Listed here are 7 crystals of space group Pmmm, each with its Debye temperature, Young's modulus, density and longitudinal speed of sound as calculated in SevenNet 0.13.0 at the SevenNet-0 level.

| crystal | elastic Debye temperature (K) | Young's modulus (GPa) | density (g/cm³) | longitudinal speed of sound (km/s) |
|---|---|---|---|---|
| CoCuAuSn | 164.36 | 49.12 | 11.64 | 3.5 |
| Pb4Te3Se | 166.13 | 52.84 | 7.85 | 2.9 |
| TiTaAl2 | 250.84 | 72.08 | 7.13 | 5.0 |
| Hf2GeSnO8 | 492.24 | 232.27 | 7.83 | 6.3 |
| Hf2SiSnO8 | 517.80 | 245.94 | 7.58 | 6.8 |
| Zr2SiSnO8 | 588.00 | 227.86 | 5.35 | 7.8 |
| Ti2SiSnO8 | 683.70 | 256.70 | 4.83 | 8.5 |

CoCuAuSn shows the highest density in this set, 11.64 g/cm³, and Ti2SiSnO8 the lowest, 4.83 g/cm³. There is a general tendency for the Debye temperature to be lower in crystals whose density is higher, with some exceptions.

Hf2GeSnO8 and TiTaAl2 break the pattern: Hf2GeSnO8 has the higher density of the two (7.83 g/cm³ versus 7.13 g/cm³), and still its Debye temperature (492.24 K) is higher than that of TiTaAl2 (250.84 K). Averaged over the 3 crystals that contain silicon, the density is 5.92 g/cm³, compared with 8.61 g/cm³ for the rest.